We calculated the maximum atomic spin moment and gap between filled and empty levels of 7 point defects in crystals that contain carbon with LDA. The calculations were run in VASP. The results are in the table.

| crystal | crystal structure | defect | max. spin moment of an atom (μB) | gap between filled and empty levels (eV) |
|---|---|---|---|---|
| TiC | zinc blende | Ti vacancy, cell of 31 atoms | 0.1 | 0.0 |
| Na2MgC2O6 | R-3 | Mg vacancy, cell of 43 atoms | 0.1 | 0.0 |
| Si2CO6 | C2 | 16.7% N | 0.5 | 0.3 |
| K2PdC2 | P-3m1 | C vacancy, cell of 29 atoms | 0.4 | 0.2 |
| GeC7 | P-43m | Ca-doped, cell of 64 atoms | 0.3 | 0.0 |
| SnC | zinc blende | Sn vacancy, cell of 31 atoms | 0.2 | 0.0 |
| LiAlC2O6 | R-3 | N-doped, cell of 40 atoms | 0.5 | 1.0 |

There is a trend in the table. Crystals with a larger maximum atomic spin moment tend to have a larger gap between filled and empty levels.